**Table of bulk modulus, shear modulus and longitudinal speed of sound for crystals that contain indium**

The 7 crystals that contain indium below are listed with their bulk modulus, shear modulus and longitudinal speed of sound, computed by SOGGA in VASP 6.6.1.

```
crystal,bulk modulus (GPa),shear modulus (GPa),longitudinal speed of sound (km/s)
YSc2InN4 (P4/mmm),191.14,132,7.89
InP (rock salt),89.63,39,4.85
In4SeC2S (I-4),84.71,36,4.73
InAs (rock salt),76.32,29,4.03
AgInTe2 (I-42d),46.17,14,3.28
InAgSe2 (I-42d),55.85,14,3.57
InAgTeSe (I2_12_12_1),49.86,14,3.37
```

The longitudinal speed of sound ranges from 3.28 km/s for AgInTe2 to 7.89 km/s for YSc2InN4. Ordered by bulk modulus, the crystals fall in exactly the same sequence as when ordered by longitudinal speed of sound. Within the table, the 3 crystals that contain silver show a mean longitudinal speed of sound of 3.41 km/s, compared with 5.38 km/s for those that do not.